**Table of defect formation energy and maximum shift of a host atom for tellurium vacancies**

Here are 10 tellurium vacancies with their defect formation energy and maximum shift of a host atom, calculated with PBE using CP2K 2026.2.

```
crystal	crystal structure	defect	defect formation energy (eV)	max. shift of a host atom (Å)
Hg3Te2S	P3m1	Te vacancy (site 1 of 2), cell of 23 atoms	2.017	0.7
Sb2TeSeS	–	Te vacancy (6-fold site), sheet, cell of 19 atoms	1.202	0.6
InBi2SbTe6	–	Te vacancy (next to 2 Bi and 1 In), sheet, cell of 19 atoms	1.248	0.5
GeTe	R3m	Te vacancy, cell of 31 atoms	2.568	0.4
ScTe	P6_3/mmc	Te vacancy (site 2 of 2), cell of 31 atoms	3.584	0.3
Sb4Te5Se	–	Te vacancy (site 2 of 3), sheet, cell of 19 atoms	1.233	0.2
BiSbTe2Se	–	Te vacancy (next to 1 Bi and 2 Sb), sheet, cell of 19 atoms	1.452	0.2
PtTeSe	–	Te vacancy (site 1 of 3), sheet, cell of 35 atoms	2.140	0.1
PtTe2	CdI2 type	Te vacancy, cell of 26 atoms	1.087	0.1
NbRe3Te4S4	R3m	Te vacancy (next to 3 Re), cell of 23 atoms	2.588	0.1
```

The maximum shift of a host atom and the defect formation energy don't seem to be related in any clear way here. A mean maximum shift of a host atom of 0.5 Å holds for the 3 crystals that contain sulfur, compared with 0.3 Å for the others.

The defects are neutral, and their energies are for atoms exchanged with the pure elements.